For 12 crystals of space group R3m, the band gaps were determined by calculation. The method was PBE and the code was GPAW. All structures had been optimised with rev-vdW-DF2 before the present calculations. The column for mean atomic mass is taken from the formula and is not a result of the calculations.

```
crystal   band gap (eV)  mean atomic mass (u)
ZrPbSe2S           0.00                    98
GePbAs2            0.00                   107
SnPbCS             0.00                    92
RuPbN2             0.00                    84
ZrPbSe3            0.00                   107
AuBiNCl            0.21                   114
GeSe               0.44                    76
GaSe               0.78                    74
WS2                1.01                    83
WO2                1.04                    72
Ga2PCl             1.70                    51
BN                 4.10                    12
```

The band gap and the mean atomic mass broadly move in opposite directions: where the former is larger, the latter is usually lower. AuBiNCl and ZrPbSe2S run counter to this tendency. The band gap of AuBiNCl (0.21 eV) exceeds that of ZrPbSe2S (0.00 eV), whereas the mean atomic mass of AuBiNCl (114 u) is higher than that of ZrPbSe2S (98 u). Averaged over the 5 crystals that contain lead, the band gap is 0.00 eV. For the other crystals the mean is 1.33 eV.